The table lists the Fermi velocity, volume per atom and bulk modulus of 9 crystals of the Cu3Au type, which we calculate with PBE in GPAW. We take the mean atomic mass from the formula, not from the calculations.

| crystal | mean Fermi velocity (×10⁵ m/s) | volume per atom (Å³) | mean atomic mass (u) | bulk modulus (GPa) |
|---|---|---|---|---|
| Fe3Sb | 3.2 | 14.162 | 72.32 | 119 |
| NbIr3 | 6.0 | 15.010 | 167.39 | 316 |
| Pd3Pt | 2.6 | 15.346 | 128.59 | 189 |
| ScPt3 | 3.8 | 16.059 | 157.55 | 198 |
| Au3Pd | 8.0 | 17.439 | 174.33 | 144 |
| Au3Pt | 6.4 | 17.514 | 196.50 | 160 |
| VAg3 | 3.4 | 17.598 | 93.64 | 94 |
| Mg3Sc | 4.3 | 22.944 | 29.47 | 43 |
| YZr3 | 3.5 | 24.775 | 90.64 | 73 |

We see volume per atom and bulk modulus move in opposite directions in most rows: a crystal with a larger volume per atom usually has a lower bulk modulus. ScPt3 and Fe3Sb go against this tendency: ScPt3 has the larger volume per atom (16.059 Å³ against 14.162 Å³), yet its bulk modulus is higher, 198 GPa against 119 GPa.